### Crystals that contain tellurium: mean nearest-neighbour distance and formation energy

Calculations with PBE in VASP give the mean nearest-neighbour distance and formation energy of the 10 crystals that contain tellurium listed in the table below. The mean atomic mass in the table is not a result of the calculations. It follows directly from the formula. Whether all of these crystals can be made is not something a calculation of this kind can show, and some are known only on paper.

\begin{tabular}{lrrr}
\hline
crystal & mean nearest-neighbour distance (Å) & formation energy (eV/atom) & mean atomic mass (u) \\
\hline
SnTe2O6 (Pa-3) & 1.9188 & -1.228 & 52.21 \\
Al4Te2SeS (Pm) & 2.5005 & -0.493 & 59.27 \\
Li2GaPTe (P4/mmm) & 2.5807 & -0.482 & 48.44 \\
InAgTeS (P1) & 2.6047 & -0.332 & 95.59 \\
Zn2CdHgTe2Se2 (Cmm2) & 2.6160 & -0.443 & 107.11 \\
Na4PbTeC (R3m) & 2.6772 & 0.088 & 62.68 \\
MgCdHg2Te3S (Aem2) & 2.6969 & -0.418 & 119.09 \\
La2CdP2Te (P-6m2) & 2.7358 & -1.022 & 96.63 \\
Hg5Te3Se2 (R3m) & 2.7796 & -0.166 & 154.37 \\
K2Pd3Te4 (Fddd) & 2.8996 & -0.628 & 100.87 \\
\hline
\end{tabular}

On the whole, the mean nearest-neighbour distance is larger where the mean atomic mass is higher. This is a tendency, not a strict law. Compare Zn2CdHgTe2Se2 with La2CdP2Te. The mean atomic mass is 107.11 u for Zn2CdHgTe2Se2 and 96.63 u for La2CdP2Te, so that of Zn2CdHgTe2Se2 is higher. Even so, the mean nearest-neighbour distance of Zn2CdHgTe2Se2, 2.6160 Å, is smaller than that of La2CdP2Te, 2.7358 Å. The mean nearest-neighbour distance spans a range from 1.9188 Å for SnTe2O6 up to 2.8996 Å for K2Pd3Te4.